### Films that contain oxygen: band gap, ionisation energy and electron affinity

Below are r2SCAN+rVV10 results for 11 films that contain oxygen. The calculations were run in the unnamed plane-wave code and give the band gap, ionisation energy and electron affinity of each crystal. All calculations start from structures that PBEsol had already relaxed.

<table>
<tr><th>crystal</th><th>crystal structure</th><th>film</th><th>band gap (eV)</th><th>ionisation energy (eV)</th><th>electron affinity (eV)</th></tr>
<tr><td>La3YO6(11-20)</td><td>P3m1</td><td>5.8 Å</td><td>2.9</td><td>3.921</td><td>1.051</td></tr>
<tr><td>HfO2(100)</td><td>Pca2_1</td><td>10.5 Å</td><td>4.6</td><td>7.486</td><td>2.889</td></tr>
<tr><td>CaFeSO(11-20)</td><td>P6_3mc</td><td>7.5 Å</td><td>0.6</td><td>3.640</td><td>3.050</td></tr>
<tr><td>SrYCoO4(100)</td><td>I4mm</td><td>7.4 Å</td><td>0.3</td><td>3.429</td><td>3.141</td></tr>
<tr><td>SiGeN2O(100)</td><td>P2_1</td><td>9.6 Å</td><td>3.4</td><td>7.036</td><td>3.619</td></tr>
<tr><td>Mg4ZnO5(100)</td><td>C2/m</td><td>17.2 Å</td><td>0.6</td><td>4.428</td><td>3.855</td></tr>
<tr><td>Mg2As2O7(110)</td><td>C2/m</td><td>15.3 Å</td><td>4.1</td><td>7.990</td><td>3.886</td></tr>
<tr><td>AlInCu2O4(10-10)</td><td>P-3m1</td><td>13.3 Å</td><td>0.6</td><td>4.879</td><td>4.272</td></tr>
<tr><td>AlIn2Cu3O6(100)</td><td>C2/m</td><td>15.2 Å</td><td>0.7</td><td>5.017</td><td>4.352</td></tr>
<tr><td>TaCrO4(100)</td><td>Pmn2_1</td><td>9.1 Å</td><td>1.0</td><td>5.522</td><td>4.520</td></tr>
<tr><td>Zr3S2O4(100)</td><td>–</td><td>8 Å, S at the surface</td><td>1.7</td><td>6.888</td><td>5.217</td></tr>
</table>

Crystals with a higher ionisation energy tend to have a larger band gap. The trend is not strict. An example against the trend is AlIn2Cu3O6(100). Its ionisation energy of 5.017 eV exceeds the 3.921 eV of La3YO6(11-20). Its band gap of 0.7 eV is nonetheless smaller than that of La3YO6(11-20), which is 2.9 eV. Of all crystals listed, Mg2As2O7(110) has the highest ionisation energy (7.990 eV). SrYCoO4(100) has the lowest ionisation energy (3.429 eV).